**Table of c-axis product of resistivity and mean free path and volume per atom for crystals that contain ruthenium**

For 10 crystals that contain ruthenium the c-axis product of resistivity and mean free path and volume per atom were computed with PBEsol, using VASP 6.6.1, and the results are listed below.

```
crystal    structure  c-axis product of resistivity and mean free path (×10⁻¹⁶ Ω m²)  volume per atom (Å³)
Ti2NbRu3      P4/mmm                                                          25.131                  14.5
RuSi       CsCl type                                                          17.023                  12.3
Ni2CuRu          R3m                                                          11.958                  11.5
ZrRu2Si2      I4/mmm                                                           9.988                  15.3
Al3NiCuRu       P3m1                                                           9.672                  12.6
RuWN2           P3m1                                                           9.281                  11.2
CoRhRu          I4mm                                                           7.032                  12.3
NbRuMo2       P4/mmm                                                           6.189                  15.3
RhRu5          P-6m2                                                           5.264                  13.3
AlRu         WC type                                                           4.713                  13.7
```

In this table there is no clear relation between the c-axis product of resistivity and mean free path and the volume per atom.